## Computed mean nearest-neighbour distance and density, crystals of space group C2/m

I used VASP with PBE to calculate the mean nearest-neighbour distance and density of the 17 crystals of space group C2/m in this table. Unlike the other columns, the mean atomic mass follows directly from the formula.

| crystal | mean nearest-neighbour distance (Å) | density (g/cm³) | mean atomic mass (u) |
|---|---|---|---|
| MnFe2CoNi2Pt2 | 2.61 | 11.864 | 92 |
| Ni3Cu5Pt2 | 2.56 | 11.817 | 88 |
| NiBi2 | 2.71 | 10.810 | 159 |
| Fe3Co2Pd5 | 2.66 | 9.950 | 82 |
| In | 3.20 | 6.861 | 115 |
| Zr3Ti2N5 | 2.19 | 6.503 | 44 |
| Mg2Cd3O5 | 2.19 | 6.354 | 47 |
| Ba2NdNbO6 | 2.19 | 6.295 | 61 |
| Al6CuRu2 | 2.60 | 5.572 | 48 |
| AlGaCu2O4 | 1.90 | 5.504 | 36 |
| Sr2NiTeO6 | 2.04 | 4.942 | 46 |
| In2Si2O7 | 1.73 | 4.835 | 36 |
| LiCuO2 | 1.93 | 4.343 | 26 |
| Mg3ZnO4 | 2.13 | 4.314 | 25 |
| Li2Al3CuO6 | 1.91 | 3.779 | 21 |
| Sc3B2N5 | 1.87 | 3.634 | 23 |
| TiAl5 | 2.81 | 3.086 | 30 |

Sorting by density roughly sorts by mean atomic mass too, since higher densities tend to come with higher mean atomic masses. Zr3Ti2N5 and Al6CuRu2 go against this. Zr3Ti2N5 has the higher density of the two, 6.503 g/cm³ compared with 5.572 g/cm³, but its mean atomic mass, 44 u, is lower than the 48 u of Al6CuRu2. Although the atoms of Al6CuRu2 are heavier than those of Zr3Ti2N5, Al6CuRu2 is less dense. The reason is the volume per atom: 14.2 Å³ for Al6CuRu2 against 11.2 Å³ for Zr3Ti2N5. Density is mean atomic mass divided by that volume. MnFe2CoNi2Pt2 and NiBi2 also go against the trend: MnFe2CoNi2Pt2 has the higher density (11.864 g/cm³ against 10.810 g/cm³), yet its mean atomic mass is lower, 92 u against 159 u for NiBi2. I checked why NiBi2 falls behind MnFe2CoNi2Pt2 in density when its atoms are heavier. The volume per atom is 24.4 Å³ for NiBi2 and 12.8 Å³ for MnFe2CoNi2Pt2, and density is mass over volume per atom, so the extra room settles it.

Some of these crystals exist only on paper, and calculations of this kind cannot show which of them can be made.